### Computed values of density and mean nearest-neighbour distance for crystals that contain palladium

Using PBE in VASP 6.6.1, the density and mean nearest-neighbour distance were calculated for 15 crystals that contain palladium, and these values make up the table below. Unlike the other columns, the mean atomic mass was not calculated but taken from the formula of each crystal.

| crystal | structure | density (g/cm³) | mean nearest-neighbour distance (Å) | mean atomic mass (u) |
|---|---|---|---|---|
| NaLiPdH4 | I-4m2 | 2.87 | 1.86 | 20.1 |
| NiPd2Si6 | I4/mmm | 5.29 | 2.44 | 48.9 |
| Li4In2CdPd | R3m | 5.52 | 2.77 | 59.5 |
| Y2InPdSi4 | P4/mmm | 5.63 | 2.91 | 63.9 |
| Zr3Ni2PdSi3 | P3m1 | 6.08 | 2.49 | 64.6 |
| CoPd3Si4 | Pm | 7.18 | 2.38 | 61.3 |
| TiZn2Pd | Heusler | 8.00 | 2.68 | 71.3 |
| PdPtSi2 | Cc | 9.77 | 2.45 | 89.4 |
| AgPd | Pmmn | 10.82 | 2.80 | 107.1 |
| Ni9PdPt2 | P4/mmm | 11.65 | 2.58 | 85.4 |
| LuPd3 | Cu3Au type | 11.98 | 2.89 | 123.6 |
| Fe3Ni4Pd2Pt3 | Pmm2 | 12.54 | 2.58 | 100.0 |
| FePdPt | P3m1 | 13.60 | 2.64 | 119.1 |
| AgAu2Pd | P-6m2 | 14.68 | 2.87 | 152.1 |
| Ta2AuPd | Pmmm | 16.29 | 2.82 | 166.3 |

At 16.29 g/cm³, the density of Ta2AuPd is the highest in the table, whereas NaLiPdH4 has the lowest density, with 2.87 g/cm³. In most cases, the crystals with a higher mean atomic mass are also the ones whose density is higher, so the two properties tend to rise together.

When Y2InPdSi4 and CoPd3Si4 are compared, the tendency is reversed: Y2InPdSi4 has the higher mean atomic mass, 63.9 u against 61.3 u, yet its density is lower, 5.63 g/cm³ against 7.18 g/cm³. Since the atoms of Y2InPdSi4 take up more room than those of CoPd3Si4 (18.842 Å³ against 14.175 Å³), it ends up less dense despite its heavier atoms. Density being mean atomic mass over volume per atom, this difference in volume accounts for the result. Among the 5 crystals that contain silicon, the density averages 6.79 g/cm³, whereas the other crystals average 10.79 g/cm³.

Whether all of these crystals can be made is not something these calculations can show, and some of them are purely hypothetical.